**Crystals of space group I4/mcm: calculated minimum optical phonon frequency, formation energy and maximum zone-centre phonon frequency without LO shift**

The values of minimum optical phonon frequency, formation energy and maximum zone-centre phonon frequency without LO shift below were calculated, not measured. They cover 11 crystals of space group I4/mcm and were obtained with r2SCAN in the unnamed code.

```
crystal,min. optical phonon at Γ (cm⁻¹),formation energy (eV/atom),"max. phonon at Γ, no LO shift (cm⁻¹)"
CuAg2,54.9,0.12,263
Zr2Rh,82.8,-0.59,202
Th2Au,40.6,-0.47,117
KInS2,76.3,-1.16,342
Th2In,54.9,-0.29,158
Mn2P,175.9,-0.02,501
KSn2Cl5,-34.7,-1.45,260
KInTe2,52.3,-0.89,187
Th2Pd,60.5,-0.53,134
Th2Zn,48.2,-0.17,155
InAgS2,-63.3,-0.39,358
```

Knowing the maximum zone-centre phonon frequency without LO shift of a crystal here says little about its minimum optical phonon frequency. The mean maximum zone-centre phonon frequency without LO shift is 141 cm⁻¹ among the 4 crystals that contain thorium. It is 302 cm⁻¹ among the others. Imaginary phonon frequencies appear in the table with a negative sign. Where they occur, the structure is not stable in its present form.